Here are maximum zone-centre phonon frequency without LO shift, density, volume per atom and shear modulus for 10 crystals that contain indium. The calculations used PET-OMat-S and were carried out in UPET.

```
crystal              max. phonon at Γ, no LO shift (cm⁻¹)  density (g/cm³)  volume per atom (Å³)  shear modulus (GPa)
In5B2As3P4 (R3m)                                   601.55             4.78                 23.43                13.33
GaInBiAs (Pmm2)                                    195.55             6.16                 31.58                18.61
Ga4In4Sb5As3 (Pmm2)                                218.71             5.32                 30.66                24.01
InNiAu2 (Pmmm)                                     162.93            13.96                 16.88                28.58
InNi2Sb (Pmn2_1)                                   221.92             8.66                 16.96                29.63
AlGa2In2As5 (Cm)                                   335.84             4.93                 25.94                31.95
Mn3In2Co3 (P-4m2)                                  246.10             8.29                 14.30                35.80
AlGa4InP6 (Cm)                                     409.11             3.86                 21.75                44.49
V3In2N (P4_132)                                    440.57             7.75                 14.17                65.61
Al2Ga2InN5 (R3m)                                   786.29             5.18                 12.12                95.40
```

The shear modulus ranges from 13.33 GPa for In5B2As3P4 to 95.40 GPa for Al2Ga2InN5. Crystals with a larger volume per atom mostly have a lower shear modulus. Compare Ga4In4Sb5As3 with In5B2As3P4. The volume per atom of Ga4In4Sb5As3, 30.66 Å³, is larger than the 23.43 Å³ of In5B2As3P4. The shear modulus of Ga4In4Sb5As3, 24.01 GPa, is higher than the 13.33 GPa of In5B2As3P4. This goes against the tendency.